This table gives the surface energy and work function of 10 films with (010) faces, as obtained from PBE calculations carried out in CP2K.

| crystal | crystal structure | film | surface energy (J/m²) | work function (eV) |
|---|---|---|---|---|
| PdPtSi2(010) | Pmc2_1 | 12.2 Å | 1.971 | 4.88 |
| NiPdSi2(010) | Pmn2_1 | 10.7 Å | 1.641 | 4.72 |
| Sb2Te2Se(010) | Cm | 6.3 Å | 0.367 | 4.67 |
| Ta2AsP(010) | Imm2 | 5.1 Å | 2.623 | 4.60 |
| Al2Ni3Sb2(010) | Cm | 5.9 Å | 1.083 | 4.59 |
| NiSb2(010) | Pnnm | 6.4 Å | 0.854 | 4.44 |
| WSiGe(010) | Fmm2 | 7.0 Å | 1.840 | 4.39 |
| W2Mo(010) | Cmmm | 14.3 Å | 3.672 | 3.76 |
| TaNb2C3(010) | Immm | 6.7 Å | 1.517 | 3.75 |
| TiSi(010) | Cmmm | 4.2 Å | 1.053 | 3.65 |

At the two ends of the range in surface energy are W2Mo(010), with 3.672 J/m², and Sb2Te2Se(010), with 0.367 J/m². The work function does not follow the surface energy in any obvious way here.